### A table of change in volume per atom and distance to the site's neighbours for point defects in crystals that contain nitrogen

We used Quantum ESPRESSO 7.5 with PBEsol to calculate the change in volume per atom and distance to the site's neighbours of 19 point defects in crystals that contain nitrogen, and the table summarizes what came out.

| crystal | crystal structure | defect | change in volume (%) | mean distance to neighbours (Å) |
|---|---|---|---|---|
| In2AsN | P-4m2 | Si-doped, cell of 32 atoms | −0.21 | 2.5463 |
| HfTi2CN2 | Immm | 25% Bi | 11.61 | 2.3944 |
| Zr3CN2 | P-3m1 | O-doped, cell of 24 atoms | 0.06 | 2.3541 |
| Nb2CN | Amm2 | O-doped, cell of 24 atoms | 0.46 | 2.3435 |
| TiN | NiAs type | Cl-doped, cell of 36 atoms | 3.04 | 2.2864 |
| Sc3In2N5 | C2/m | 10% C | 1.15 | 2.2788 |
| ZrHfTiN3 | Imm2 | C-doped, cell of 30 atoms | 0.53 | 2.2040 |
| Ti3Nb2CN4 | C2/m | 16.7% Hf | 2.39 | 2.1912 |
| TiMoCN | P3m1 | W-doped, cell of 36 atoms | 0.11 | 2.1724 |
| Ta2VN3 | P-6 | 16.7% Hf | 1.09 | 2.1704 |
| Ti4CN3 | R-3m | O-doped, cell of 32 atoms | −0.24 | 2.1704 |
| Nb3Mo3N4 | P4mm | 12.5% C | 0.57 | 2.1616 |
| CrWN2 | Pmm2 | 25% Nb, −1.6% biaxial strain in the (001) plane | 0.41 | 2.1310 |
| LiZnN | half-Heusler | Mg-doped, cell of 48 atoms | 2.59 | 2.1009 |
| Hf4N3 | R3m | Ti-doped, cell of 28 atoms | −1.02 | 2.0860 |
| Ge3N4 | I-43d | O-doped, cell of 28 atoms | 1.81 | 1.9328 |
| ZnGeN2 | P3m1 | 25% Al | 0.72 | 1.9052 |
| Ti4AlN3 | P6_3/mmc | 12.5% Mn | −2.33 | 1.8724 |
| SiGe5N8 | Pm | 10% Al | 0.35 | 1.8568 |

Across this set, knowing the change in volume per atom of a crystal says little about its distance to the site's neighbours. The 3 crystals that contain hafnium have a mean change in volume per atom of 3.71 %, compared with 0.75 % for the others.